### Crystals that contain oxygen: effective electron mass and minimum direct gap

The following table covers 7 crystals that contain oxygen. The effective electron mass and minimum direct gap given there were calculated in FLEUR MaX-R8.1 with WC. For the structures themselves, I relied on an earlier relaxation with PBE. The mean atomic mass in the table is not a result of the calculations. It follows directly from the formula.

```
crystal           structure  electron mass (mₑ)  mean atomic mass (u)  minimum direct gap (eV)
SrCaSn2O6            P4/mmm                0.19                 46.11                    1.994
Ba2TeO                 P3m1                0.34                104.56                    1.254
ZrGeO4                 Cmmm                0.35                 37.98                    1.220
Na2HgO2              I4/mmm                0.55                 55.71                    1.807
SrTiO3     cubic perovskite                0.58                 36.70                    2.147
Zr3HfO8                Pmmm                0.83                 48.35                    3.319
LaYAl2O6                R32                1.30                 37.78                    4.534
```

There is a general tendency for the effective electron mass to be larger where the minimum direct gap is larger. An exception can be seen in SrCaSn2O6, whose minimum direct gap (1.994 eV) is larger than that of ZrGeO4 (1.220 eV), while its effective electron mass (0.19 mₑ) is smaller than that of ZrGeO4 (0.35 mₑ). The minimum direct gap is largest for LaYAl2O6 and smallest for ZrGeO4, at 4.534 eV and 1.220 eV.